Here are calculated mean nearest-neighbour distance and work function for 11 films that contain cadmium. The calculations were done with PBEsol in GPAW 26.7.0.

| crystal | crystal structure | film | mean nearest-neighbour distance (Å) | work function (eV) |
|---|---|---|---|---|
| In2Cd(001) | – | 8 Å, In at the surface | 3.174 | 4.14 |
| K5Cd2Hg8(110) | – | 11 Å, Cd at the surface | 3.139 | 2.91 |
| CdPb(11-20) | WC type | 5.1 Å | 3.063 | 3.84 |
| Ga2Cd(001) | – | 8 Å, Ga at the surface | 2.975 | 4.34 |
| CaIn2Cd3Au6(110) | – | 7 Å, In at the surface | 2.901 | 4.48 |
| Li2CdGe(110) | Heusler | 9.0 Å | 2.787 | 3.45 |
| CdSn2As2(11-20) | R-3m | 4.0 Å | 2.636 | 4.47 |
| CdS(110) | rock salt | 13.3 Å | 2.624 | 5.00 |
| CdCuGe(010) | Ima2 | 6.3 Å | 2.563 | 4.34 |
| Mn2CdSi(110) | P4/mmm | 3.9 Å | 2.521 | 4.36 |
| MnCdCoSi(110) | P4mm | 3.9 Å | 2.444 | 4.64 |

I see a general tendency for a larger mean nearest-neighbour distance to go with a smaller work function. One case against the trend: for CaIn2Cd3Au6(110) the mean nearest-neighbour distance is 2.901 Å and the work function is 4.48 eV, for CdCuGe(010) the mean nearest-neighbour distance is 2.563 Å and the work function is 4.34 eV. The larger mean nearest-neighbour distance here comes with the larger work function. The largest work function in the table belongs to CdS(110) (5.00 eV), the smallest to K5Cd2Hg8(110) (2.91 eV).